A comparison of maximum zone-centre phonon frequency without LO shift and volume per atom for crystals of two elements

In the following table I have gathered the maximum zone-centre phonon frequency without LO shift and volume per atom of 9 crystals of two elements, which were obtained from rSCAN calculations carried out in VASP.

```
crystal             max. phonon at Γ, no LO shift (cm⁻¹)  volume per atom (Å³)
AlN (wurtzite)                                     746.7                10.342
ZrC (zinc blende)                                  527.6                16.422
Si3Ge (P3m1)                                       496.3                20.715
SiGe (Pmma)                                        485.5                21.415
MgF2 (fluorite)                                    417.8                 9.760
AlAs (wurtzite)                                    367.9                22.855
InAs (wurtzite)                                    209.3                28.526
ZnTe (zinc blende)                                 175.2                28.647
PbS (rock salt)                                     65.2                26.436
```

The maximum zone-centre phonon frequency without LO shift and the volume per atom appear to be inversely linked, since a higher maximum zone-centre phonon frequency without LO shift generally comes with a smaller volume per atom in this set. Not all crystals fit this pattern, as the case of ZrC and MgF2 shows: the maximum zone-centre phonon frequency without LO shift of ZrC is higher (527.6 cm⁻¹ against 417.8 cm⁻¹), while its volume per atom is larger (16.422 Å³ against 9.760 Å³). The two ends of the range of maximum zone-centre phonon frequency without LO shift are AlN, with the highest maximum zone-centre phonon frequency without LO shift of 746.7 cm⁻¹, and PbS, with the lowest maximum zone-centre phonon frequency without LO shift of 65.2 cm⁻¹.